In this example, 12 crystals that contain lead are compared. Their mean nearest-neighbour distance and density were calculated with PBE, using SIESTA 5.4.2. No calculation is needed for the mean atomic mass, since it follows from the formula of each crystal.

```
crystal         structure  mean nearest-neighbour distance (Å)  density (g/cm³)  mean atomic mass (u)
Au4SiPbP4            Amm2                                2.386             9.08                 114.7
V2Pb3O7            I4/mmm                                2.134             8.78                  69.6
ZrTiPb2O6            P4mm                                2.091             7.67                  64.9
BaFe2PbO6          P4/mmm                                2.122             7.53                  55.2
SnPbTeS               R3m                                3.048             6.63                 121.4
Li2InPb           Heusler                                3.025             6.54                  84.0
Al2SnPbO6           P-3m1                                1.966             6.16                  47.6
CaGePb       half-Heusler                                3.125             5.65                 106.6
BaPbAsI              Pmm2                                3.072             4.46                 136.6
Si8GeSn2Pb             Cm                                2.465             4.12                  61.8
Cs8BaPbBr12           R-3                                3.354             3.85                 107.6
Ca4Mg3Ge4Pb         P-43m                                2.963             3.67                  60.9
```

- In general, the mean nearest-neighbour distance tends to be larger where the mean atomic mass is higher. This is a tendency, not a strict rule.
- An exception to this tendency is formed by Au4SiPbP4 and Li2InPb. The mean atomic mass of Au4SiPbP4 is higher (114.7 u against 84.0 u), yet its mean nearest-neighbour distance (2.386 Å) is smaller than that of Li2InPb (3.025 Å).
- The smallest mean nearest-neighbour distance in this set, 1.966 Å, belongs to Al2SnPbO6, and the largest mean nearest-neighbour distance, 3.354 Å, belongs to Cs8BaPbBr12.